For each of 13 crystals of space group R3m the table gives volume per atom and elastic constant C13 from PET-OMat-S calculations run in UPET.

| crystal | volume per atom (Å³) | C13 (GPa) |
|---|---|---|
| ZnPb3Se3S | 32.788 | 21.1 |
| MgZn4Te5 | 30.529 | 22.9 |
| Mg4Hg4Se3S5 | 26.401 | 33.0 |
| Mn2TeS | 26.366 | 20.0 |
| TiSn3Se4S4 | 25.148 | 17.4 |
| AgSbS2 | 24.186 | 46.5 |
| NbCu3Se3S | 22.545 | 23.3 |
| NbSn2B | 19.424 | 41.1 |
| ZrHfWMo3 | 18.305 | 145.1 |
| TiAl2Co | 14.667 | 82.0 |
| YAlN2 | 14.465 | 83.8 |
| V2AlC | 12.030 | 100.2 |
| TiCrCN | 9.404 | 123.4 |

ZrHfWMo3 has the highest elastic constant C13 in the table (145.1 GPa), and TiSn3Se4S4 has the lowest elastic constant C13 (17.4 GPa). Sorting by volume per atom roughly reverses the order by elastic constant C13, with lower elastic constants C13 mostly among crystals of larger volume per atom. An exception: MgZn4Te5 has a larger volume per atom than TiSn3Se4S4 (30.529 Å³ against 25.148 Å³), yet its elastic constant C13 is higher (22.9 GPa against 17.4 GPa).